### Computed ionisation energy and surface energy for films that contain arsenic

Below are 17 films that contain arsenic. The columns give their ionisation energy and surface energy. These values come from PBEsol calculations in GPAW 26.7.0.

| crystal | crystal structure | film | ionisation energy (eV) | surface energy (J/m²) |
|---|---|---|---|---|
| AlInAsP(010) | Pm | 14.3 Å | 5.25 | 0.705 |
| AsP(11-20) | R3m | 5.4 Å | 5.00 | 0.663 |
| Ga3AsP2(110) | Cmc2_1 | 11.4 Å | 5.21 | 0.750 |
| Ga5Sb4As(100) | I-4 | 9.5 Å | 4.96 | 0.715 |
| In3SbAsP(100) | Imm2 | 4.4 Å | 4.78 | 0.450 |
| Al3In2As5(100) | Imm2 | 6.2 Å | 5.23 | 0.744 |
| Li2AlCuAs2(11-20) | R3m | 8.3 Å | 3.91 | 0.547 |
| Al2Ga4Sb3As3(010) | Cm | 12.5 Å | 4.76 | 0.606 |
| Ga2InSbAs2(11-20) | P3m1 | 8.4 Å | 4.80 | 0.541 |
| B6As(10-11) | R-3m | 9.7 Å | 5.46 | 2.826 |
| Al3SbAs2(010) | Imm2 | 18.6 Å | 4.88 | 0.806 |
| AlBAsN(11-20) | R3m | 4.9 Å | 4.88 | 1.330 |
| Ga2SbAs(11-20) | R3m | 8.3 Å | 4.76 | 0.556 |
| B2SbAs(11-20) | R3m | 7.1 Å | 5.00 | 1.377 |
| GaAlAs2(110) | Pmn2_1 | 3.6 Å | 5.04 | 0.954 |
| Al5AsP4(100) | Imm2 | 7.8 Å | 5.70 | 0.945 |
| MgCd2AsP(11-20) | P3m1 | 8.4 Å | 4.51 | 0.694 |

Crystals with a higher surface energy mostly have a higher ionisation energy as well. This is a tendency, not a strict rule. An exception: AlBAsN(11-20) has a surface energy of 1.330 J/m², above the 0.705 J/m² of AlInAsP(010). Its ionisation energy, 4.88 eV, is lower than the 5.25 eV of AlInAsP(010). Another exception follows from MgCd2AsP(11-20) and Ga2InSbAs2(11-20). For MgCd2AsP(11-20), the surface energy is 0.694 J/m². For Ga2InSbAs2(11-20), it is 0.541 J/m². So MgCd2AsP(11-20) has the higher surface energy. The ionisation energy of MgCd2AsP(11-20), however, is lower: 4.51 eV against 4.80 eV.